Ran 9 crystals of space group Imma that contain nitrogen in UPET 0.3.1 with PET-OMAD-S. The table lists the resulting formation energy and lattice parameter a.

```
crystal    formation energy (eV/atom)  a (Å)
Zr2CN                         -1.5158   6.52
Zr3TiN4                       -1.9261   4.48
ZrTi3N4                       -1.9126   4.31
ZrSi2N4                       -1.0048   5.85
Ge2SiN4                       -0.5038   5.68
ScGaN2                        -1.0865   6.21
Zr2HfTiN4                     -1.9268   6.31
Si2GeN4                       -0.7769   5.59
Ge2SnN4                       -0.0029   6.01
```

Zr2CN has the largest lattice parameter a in the table, 6.52 Å. ZrTi3N4 has the smallest, 4.31 Å. Formation energy shows no clear dependence on lattice parameter a in these rows. The 3 crystals that contain titanium average 5.03 Å in lattice parameter a. The others average 5.98 Å.